What follows is a table of maximum atomic spin moment and gap between filled and empty levels for 6 point defects in crystals that contain potassium, computed with WC in SIESTA. Before these calculations, the structures were relaxed with PBEsol, which is a different method from the one used for the values here.

| crystal | crystal structure | defect | max. spin moment of an atom (μB) | gap between filled and empty levels (eV) |
|---|---|---|---|---|
| K2S | antifluorite | K vacancy, cell of 23 atoms | 0.18 | 0.00 |
| K2PtF6 | P-3m1 | K vacancy, cell of 26 atoms | 0.16 | 0.00 |
| K2MnF4 | I4/mmm | F vacancy (6-fold site), cell of 27 atoms | 4.78 | 0.44 |
| RbKTiCl6 | F-43m | Sb-doped, cell of 36 atoms | 0.20 | 0.15 |
| K6MnO4 | P6_3mc | Mn vacancy, cell of 43 atoms | 4.02 | 0.02 |
| K9Te3H2F | P-3m1 | Sb-doped, cell of 30 atoms | 0.69 | 0.00 |

The F vacancy in K2MnF4 has the largest maximum atomic spin moment in the table, at 4.78 μB. The smallest maximum atomic spin moment belongs to the K vacancy in K2PtF6, at 0.16 μB. There is a tendency for a larger gap between filled and empty levels to go with a larger maximum atomic spin moment. It is a tendency, not a strict rule. Compare Sb-doped RbKTiCl6 with the Mn vacancy in K6MnO4: the gap between filled and empty levels is 0.15 eV for Sb-doped RbKTiCl6 and 0.02 eV for the Mn vacancy in K6MnO4, so Sb-doped RbKTiCl6 has the larger gap between filled and empty levels. Even so, its maximum atomic spin moment of 0.20 μB is smaller than the 4.02 μB of the Mn vacancy in K6MnO4.